**Mean nearest-neighbour distance, ionisation energy and minimum direct gap of selected films with (11-20) faces**

All values below are calculated results, not measurements: mean nearest-neighbour distance, ionisation energy and minimum direct gap of 18 films with (11-20) faces, obtained with PBEsol using the unnamed plane-wave code.

```
crystal            crystal structure                    film  mean nearest-neighbour distance (Å)  ionisation energy (eV)  minimum direct gap (eV)
Ga5As3P2(11-20)                  R3m                   7.9 Å                                2.382                     5.1                     1.48
Al2SbP(11-20)                    R3m                  10.3 Å                                2.425                     5.0                     0.83
MgZnHgTe3(11-20)                P3m1                   9.0 Å                                2.673                     5.3                     1.42
In5Sb2P3(11-20)                  R3m                   8.7 Å                                2.611                     4.9                     1.00
Zn2Cd2TeS3(11-20)               P3m1                   4.0 Å                                2.337                     6.0                     2.63
Al2In3As5(11-20)                 R3m                   8.4 Å                                2.527                     5.1                     1.19
ScZnAlO4(11-20)                  R3m                   4.8 Å                                1.867                     5.8                     2.95
AlAgS2(11-20)                   P3m1                  15.7 Å                                2.339                     5.8                     1.52
AlIn4Sb2P3(11-20)                R3m                   4.3 Å                                2.500                     5.2                     1.70
MgTiO3(11-20)                    R3c                   5.1 Å                                1.853                     6.7                     3.39
Zn5Te4Se(11-20)                  R3m                   8.5 Å                                2.528                     5.3                     1.76
MgZnCdP2(11-20)                    –  8 Å, Cd at the surface                                2.490                     4.4                     0.33
Zn3Hg2SeS4(11-20)                  –  8 Å, Se at the surface                                2.350                     5.8                     1.47
SrMg2As2(11-20)                P-3m1                  17.6 Å                                2.738                     4.3                     1.24
Al2O3(11-20)                     R-3                   4.8 Å                                1.753                     7.0                     3.57
Ga2AsN(11-20)                   P3m1                   9.0 Å                                2.094                     4.7                     0.24
RbPb2AsBr2(11-20)              P-6m2                   8.6 Å                                3.002                     4.0                     0.85
AlInP2(11-20)                   P3m1                  14.0 Å                                2.395                     5.3                     1.63
```

In most cases, the crystal with the higher ionisation energy also has the larger minimum direct gap. Al2SbP(11-20) goes against this: its ionisation energy is higher than that of SrMg2As2(11-20) (5.0 eV against 4.3 eV), yet its minimum direct gap is smaller (0.83 eV against 1.24 eV). 3 of the crystals contain oxygen. Their mean minimum direct gap is 3.30 eV, compared with 1.29 eV for the rest.